### Table of density, volume per atom and formation energy for crystals that contain phosphorus

This table gives calculated density, volume per atom and formation energy for 14 crystals that contain phosphorus. The calculations used PET-OMAD-S and were run in UPET. Values of the mean atomic mass come from the chemical formula alone and are not outputs of the calculations.

| crystal | structure | density (g/cm³) | volume per atom (Å³) | mean atomic mass (u) | formation energy (eV/atom) |
|---|---|---|---|---|---|
| Ga5Sb4P | R3m | 5.4 | 26.731 | 86.7 | -0.1362 |
| Mg2SnPBr3 | P4/mmm | 4.2 | 24.888 | 62.6 | -0.9102 |
| Mg12BiAs6P | R-3m | 3.4 | 23.968 | 49.1 | -0.3875 |
| Al5In2As6P | Cm | 4.2 | 23.883 | 60.4 | -0.3695 |
| Al4SbAs2P | R3m | 3.6 | 23.647 | 51.3 | -0.3498 |
| AlIn2P3 | Imm2 | 4.1 | 23.586 | 58.3 | -0.3202 |
| Ga3In2As2P3 | R3m | 4.9 | 23.255 | 68.2 | -0.2626 |
| Ga6SbAsP4 | C222 | 4.7 | 21.767 | 61.6 | -0.3108 |
| CaAuP | half-Heusler | 6.9 | 21.382 | 89.3 | -0.6167 |
| Ga3AsP2 | P3m1 | 4.6 | 20.938 | 57.7 | -0.3656 |
| GaP | wurtzite | 4.2 | 20.104 | 50.3 | -0.3967 |
| Be2GeSnP4 | I-4 | 3.8 | 18.390 | 41.7 | -0.2469 |
| Ga2PN | Pmn2_1 | 5.0 | 15.234 | 46.1 | -0.3026 |
| TaWMoP3 | Cm | 10.5 | 14.575 | 92.3 | -0.7516 |

Values of the density extend from 10.5 g/cm³ in the case of TaWMoP3 to 3.4 g/cm³ in the case of Mg12BiAs6P. As a rule, though with some exceptions, the mean atomic mass is higher for crystals whose density is higher.

Compared with Mg2SnPBr3, Ga2PN has a higher density (5.0 g/cm³ versus 4.2 g/cm³) but a lower mean atomic mass (46.1 u versus 62.6 u), contrary to the general pattern. Although its atoms are heavier, Mg2SnPBr3 is the less dense of the two, because they take up more room: 24.888 Å³ per atom against 15.234 Å³ for Ga2PN.